### Crystals that contain indium: volume per atom, elastic constant C44 and shear modulus

Here we collect 9 crystals that contain indium. For each, the volume per atom, elastic constant C44 and shear modulus were calculated with SevenNet-l3i5, using SevenNet.

| crystal | structure | volume per atom (Å³) | C44 (GPa) | shear modulus (GPa) |
|---|---|---|---|---|
| InPd | CsCl type | 18.116 | 23.6 | 7.34 |
| AlIn3Bi2P2 | R3m | 31.173 | 11.7 | 11.78 |
| Ga3In2Sb5 | R3m | 32.662 | 13.0 | 14.97 |
| In2SbAs | P3m1 | 33.007 | 14.4 | 15.77 |
| V6AlIn | Pm-3 | 14.871 | 36.8 | 26.16 |
| AlInCdO4 | R3m | 12.726 | 26.8 | 39.40 |
| In2GeSnO6 | R3 | 13.253 | 40.9 | 43.50 |
| Ti3InN2 | P6_3/mmc | 12.803 | 60.9 | 82.44 |
| Y2Sc3InN6 | P3m1 | 12.870 | 97.4 | 104.62 |

Crystals with a higher elastic constant C44 mostly have a smaller volume per atom, although this is a tendency rather than a strict rule. Not every pair follows this. Although In2SbAs has a higher elastic constant C44 than AlIn3Bi2P2 (14.4 GPa against 11.7 GPa), its volume per atom is larger (33.007 Å³ against 31.173 Å³). We see the same kind of departure when comparing In2GeSnO6 with AlInCdO4. Here In2GeSnO6 has the higher elastic constant C44, 40.9 GPa as opposed to 26.8 GPa, and yet its volume per atom (13.253 Å³) is larger than that of AlInCdO4 (12.726 Å³). Among these crystals, In2SbAs has the largest volume per atom, at 33.007 Å³, and AlInCdO4 the smallest volume per atom, at 12.726 Å³.